The following table gives the volume per atom and minimum optical phonon frequency of 8 crystals of three elements. Every value in it was calculated with PBEsol in VASP 6.6.1.

| crystal | structure | volume per atom (Å³) | min. optical phonon at Γ (cm⁻¹) |
|---|---|---|---|
| Hf3P2S3 | P-62m | 18.679 | 39.9 |
| K4SnS4 | P-43m | 29.819 | 45.2 |
| LiNbS2 | P6_3/mmc | 15.353 | 61.2 |
| HfTaC2 | P4/nmm | 11.533 | 112.1 |
| NaTiAs | P4/nmm | 20.617 | 124.6 |
| NiReSb | half-Heusler | 16.454 | 127.7 |
| LiNO2 | Imm2 | 10.069 | 130.6 |
| TaNb2N3 | R32 | 10.649 | 247.0 |

- Where the volume per atom is larger, the minimum optical phonon frequency is mostly lower.
- I would point to NaTiAs and LiNbS2 as a case that goes against this. Although NaTiAs has the larger volume per atom (20.617 Å³, compared with 15.353 Å³), its minimum optical phonon frequency (124.6 cm⁻¹) is higher than that of LiNbS2 (61.2 cm⁻¹).
- Splitting the table into the 3 crystals that contain sulfur and the rest, I find mean values of volume per atom of 21.284 Å³ and 13.864 Å³.